**Volume per atom and minimum direct gap in a set of crystals that contain tellurium**

The volume per atom and minimum direct gap tabulated here were calculated for 12 crystals that contain tellurium. The calculations used rev-vdW-DF2 and were run in CP2K 2026.2. Unlike the other columns, the mean atomic mass is taken from the formula rather than from the calculations.

| crystal | volume per atom (Å³) | minimum direct gap (eV) | mean atomic mass (u) |
|---|---|---|---|
| SrCuTeF (P4/nmm) | 20.9 | 1.478 | 74.4 |
| MoTeS (R3m) | 21.6 | 1.310 | 85.2 |
| ZnTe (wurtzite) | 29.6 | 0.947 | 96.5 |
| W2Te3S (Cm) | 25.0 | 0.932 | 130.4 |
| WMoTe4 (Pmma) | 26.5 | 0.878 | 131.7 |
| Zn2TeSe (P-4m2) | 26.4 | 0.695 | 84.3 |
| GeSnTe2 (Pmc2_1) | 31.6 | 0.554 | 111.6 |
| Zn2AlAuTe4 (I-42m) | 30.2 | 0.490 | 108.1 |
| GeBi2Te4 (R3m) | 33.8 | 0.378 | 143.0 |
| Bi2Sb2Te3Se3 (Cm) | 31.7 | 0.246 | 128.1 |
| SnTe (rock salt) | 33.8 | 0.182 | 123.2 |
| Ge8Te4SeS3 (R-3m) | 24.4 | 0.176 | 79.2 |

A near match in volume per atom, 26.5 Å³ for WMoTe4 and 26.4 Å³ for Zn2TeSe, does not carry over to the mean atomic mass, which is 131.7 u and 84.3 u respectively. Taken as a whole, the table suggests that a higher mean atomic mass usually accompanies a larger volume per atom.

One departure from the trend involves Zn2AlAuTe4 and W2Te3S. The volume per atom is 30.2 Å³ for Zn2AlAuTe4 and 25.0 Å³ for W2Te3S, whereas the mean atomic mass is 108.1 u and 130.4 u respectively, so the mean atomic mass of Zn2AlAuTe4 is lower despite its larger volume per atom. Among the crystals that contain sulfur, 3 in all, the mean volume per atom comes to 23.7 Å³, whereas the other entries give a mean of 29.4 Å³.